### Crystals of space group R-3m that contain copper: mean nearest-neighbour distance, formation energy and density

Listed here are 8 crystals of space group R-3m that contain copper together with their mean nearest-neighbour distance, formation energy and density. The values come from PBEsol calculations run in VASP. The mean atomic mass in the table follows from the chemical formula alone.

| crystal | mean nearest-neighbour distance (Å) | formation energy (eV/atom) | mean atomic mass (u) | density (g/cm³) |
|---|---|---|---|---|
| ScCuTe2 | 2.8205 | -0.6163 | 90.9 | 6.51 |
| NiCu5 | 2.3369 | 0.4664 | 62.7 | 7.82 |
| InCu | 2.7545 | 0.1783 | 89.2 | 8.52 |
| K4NaCuSb2 | 3.1203 | -0.3037 | 60.8 | 2.97 |
| CuBiS2 | 2.6104 | -0.2154 | 84.2 | 7.33 |
| K4CuAs2 | 2.8918 | -0.2855 | 52.8 | 2.53 |
| Ga2Cu3 | 2.4573 | -0.0206 | 66.0 | 8.51 |
| NbCuP2 | 2.4939 | -0.2182 | 54.6 | 6.19 |

The formation energy is highest for NiCu5 and lowest for ScCuTe2, with values of 0.4664 eV/atom and -0.6163 eV/atom. As a rule, the density is higher where the formation energy is higher, though the trend is not strict. For K4CuAs2 and ScCuTe2, the relation is reversed. The formation energy of K4CuAs2 is higher (-0.2855 eV/atom against -0.6163 eV/atom), but its density is lower (2.53 g/cm³ against 6.51 g/cm³).